### Calculated densities of states near the Fermi level of crystals that contain vanadium

We calculated the densities of states near the Fermi level of 18 crystals that contain vanadium with WC, using FLEUR MaX-R8.1, and collected the results in the table below. All calculations start from structures relaxed with r2SCAN. The mean atomic mass column is derived from the formula alone and is not part of the computed results. One limit to keep in mind: calculations of this kind do not show whether a crystal can be made, and some of these exist only on paper.

```
crystal    structure  mean atomic mass (u)  DOS within 0.2 eV of the Fermi level (states/eV per atom)
NbVN2          P-6m2                    43                                                       0.17
NbV2N3           P-6                    39                                                       0.29
TiV2Si6         C222                    35                                                       0.34
V3B2          P4/mbm                    35                                                       0.36
TiVN2           C2/m                    32                                                       0.37
HfTaV2Ge2       P4mm                   101                                                       0.41
ZrTaV2Ge2       P4mm                    87                                                       0.44
TiVB2           Amm2                    30                                                       0.48
TiVCN         P4/mmm                    31                                                       0.52
Ti2VSi2       P4/mbm                    41                                                       0.55
VC         rock salt                    31                                                       0.56
Ti2NbVSi4       Pmmm                    44                                                       0.58
TiVN2           R-3m                    32                                                       0.59
V4C3            Cmmm                    34                                                       0.60
VWC2            Pmm2                    65                                                       0.75
VS           WC type                    42                                                       0.76
VN         rock salt                    32                                                       0.83
VCu3        P6_3/mmc                    60                                                       0.89
```

Comparing the density of states near the Fermi level with the mean atomic mass across the table shows no clear pattern. For the density of states near the Fermi level, the range runs from 0.17 states/eV per atom for NbVN2 up to 0.89 states/eV per atom for VCu3.